## Lattice parameter a and density of crystals of space group Cmme that contain oxygen

Listed are 7 crystals of space group Cmme that contain oxygen with their lattice parameter a and density, as calculated with MACE-MPA-0 in MACE 0.3.16. Mean atomic masses are taken from the formulas, not from the calculations.

```
crystal  mean atomic mass (u)  a (Å)  density (g/cm³)
MgCuO2                  29.96   6.12             5.07
InCuO                   64.79   6.04             6.09
Y3TaO7                  50.88   7.41             6.37
NdBrO                   80.05   5.83             6.40
InAgO                   79.56   6.29             6.50
Pb2ClOF                 96.97   5.93             7.21
InAuO                  109.26   6.48             8.41
```

There is no evident relation between the mean atomic mass and the lattice parameter a among the crystals listed. Along InCuO 6.04 Å, InAgO 6.29 Å, InAuO 6.48 Å, where only one element changes down its group, the lattice parameter a rises at each step. The lattice parameter a is largest for Y3TaO7, at 7.41 Å, and smallest for NdBrO, at 5.83 Å.